This table covers 10 crystals that contain gold. For each one it gives the Fermi velocity, mean nearest-neighbour distance and density of states near the Fermi level. We calculated these with PBEsol, using GPAW 26.7.0.

| crystal | structure | mean Fermi velocity (×10⁵ m/s) | mean nearest-neighbour distance (Å) | DOS within 0.2 eV of the Fermi level (states/eV per atom) |
|---|---|---|---|---|
| Ti2AuPd | Pmm2 | 2.6 | 2.76 | 1.137 |
| ZnNiAuRh | F-43m | 1.8 | 2.60 | 1.063 |
| TaAu | P4/mmm | 6.2 | 2.88 | 0.685 |
| MnNiAuGe | F-43m | 4.8 | 2.64 | 0.586 |
| In2NiAu | P3m1 | 5.6 | 2.64 | 0.504 |
| Ga2FeAu | P4/mmm | 4.0 | 2.56 | 0.492 |
| Au2PdSn | Heusler | 7.7 | 2.84 | 0.457 |
| AuS | rock salt | 10.2 | 2.60 | 0.450 |
| CuAuPdSn | P3m1 | 7.1 | 2.54 | 0.438 |
| LiMgAuSn | F-43m | 8.0 | 2.86 | 0.173 |

The largest mean nearest-neighbour distance belongs to TaAu, with 2.88 Å. The smallest mean nearest-neighbour distance belongs to CuAuPdSn, with 2.54 Å. For these crystals, the mean nearest-neighbour distance does not follow the Fermi velocity in any clear way.